Crystals of space group I-4: formation energy and lattice parameter c

For 11 crystals of space group I-4, we calculated the formation energy and lattice parameter c with PBE+D3(BJ) in SIESTA, and the results are gathered in the table below.

```
crystal	formation energy (eV/atom)	c (Å)
MgZnHg2Te4	-0.32	12.91
MgZnCd2Te4	-0.40	12.80
MgZnCdHgTe4	-0.36	12.79
In4Sb2AsP	-0.11	12.56
Cu2ZnSnSe4	-0.26	11.50
Al2CuAgSe4	-0.53	11.06
La4MgHgSe8	-1.69	9.24
SrLa4HgSe8	-1.87	9.20
CaLa4HgSe8	-1.85	9.17
AlAgSi2N4	-0.96	8.42
LiAlSi2N4	-1.41	8.22
```

Among these crystals, In4Sb2AsP has the highest formation energy, at -0.11 eV/atom, and SrLa4HgSe8 the lowest formation energy, at -1.87 eV/atom. Crystals with a higher formation energy mostly have a larger lattice parameter c as well, although this is a tendency rather than a strict rule. An exception appears with Cu2ZnSnSe4 and MgZnCd2Te4. The lattice parameter c of Cu2ZnSnSe4 is smaller (11.50 Å, against 12.80 Å for MgZnCd2Te4), even though Cu2ZnSnSe4 has the higher formation energy (-0.26 eV/atom, against -0.40 eV/atom). A similar case involves LiAlSi2N4 and SrLa4HgSe8. Comparing the two, LiAlSi2N4 has the higher formation energy at -1.41 eV/atom, whereas SrLa4HgSe8 has -1.87 eV/atom. Even so, the lattice parameter c of LiAlSi2N4 is smaller than that of SrLa4HgSe8, 8.22 Å against 9.20 Å. We should keep in mind that these results do not show whether each crystal can be made. Some are known only from calculations.